**Crystals that contain indium: elastic constant C13, formation energy, Poisson's ratio and longitudinal speed of sound**

We calculated the elastic constant C13, formation energy, Poisson's ratio and longitudinal speed of sound of 18 crystals that contain indium with r2SCAN, using the unnamed code, and list them in the table.

| crystal | C13 (GPa) | formation energy (eV/atom) | Poisson's ratio | longitudinal speed of sound (km/s) |
|---|---|---|---|---|
| NaIn2 (P6_3/mmc) | 17.4 | −0.2307 | 0.281 | 3.2 |
| GaIn2SbAs2 (P3m1) | 29.3 | −0.2795 | 0.275 | 4.1 |
| Ga2InAs2P (P3m1) | 35.0 | −0.4062 | 0.253 | 4.9 |
| GaInSe3 (P6_3/mmc) | 37.0 | −0.5078 | 0.351 | 4.1 |
| In3Sb2P (I-4m2) | 37.4 | −0.2251 | 0.289 | 3.9 |
| Al2InAs2P (P3m1) | 37.6 | −0.5547 | 0.266 | 5.6 |
| In2SbP (P-4m2) | 41.2 | −0.2569 | 0.285 | 4.1 |
| AlIn3P3N (P3m1) | 48.3 | −0.2724 | 0.300 | 5.4 |
| InAuSb2 (P-4m2) | 48.7 | 0.0058 | 0.427 | 3.0 |
| Ti2InB (P6_3/mmc) | 50.3 | −0.4619 | 0.225 | 6.1 |
| CuInS2 (I-42d) | 63.3 | −0.6595 | 0.335 | 4.8 |
| Ti2InGe (P6_3/mmc) | 75.9 | −0.2877 | 0.277 | 5.1 |
| AlInO3 (R-3c) | 94.4 | −2.4823 | 0.329 | 7.0 |
| GaIn3N4 (P3m1) | 95.3 | −0.1759 | 0.315 | 5.9 |
| ScInO3 (R3c) | 121.4 | −2.8132 | 0.317 | 7.1 |
| ScInO3 (R32) | 123.0 | −2.8132 | 0.319 | 7.1 |
| LuGa2InO6 (P-3m1) | 149.4 | −2.4670 | 0.312 | 6.4 |
| TiInN2 (P4/mmm) | 157.6 | −0.6235 | 0.281 | 7.3 |

Crystals with a higher elastic constant C13 tend to have a higher longitudinal speed of sound as well. One exception is InAuSb2, which has a higher elastic constant C13 than Ga2InAs2P (48.7 GPa against 35.0 GPa) but a lower longitudinal speed of sound (3.0 km/s against 4.9 km/s).

Calculations like these cannot confirm that every one of these crystals is obtainable, and a number of them exist only on paper.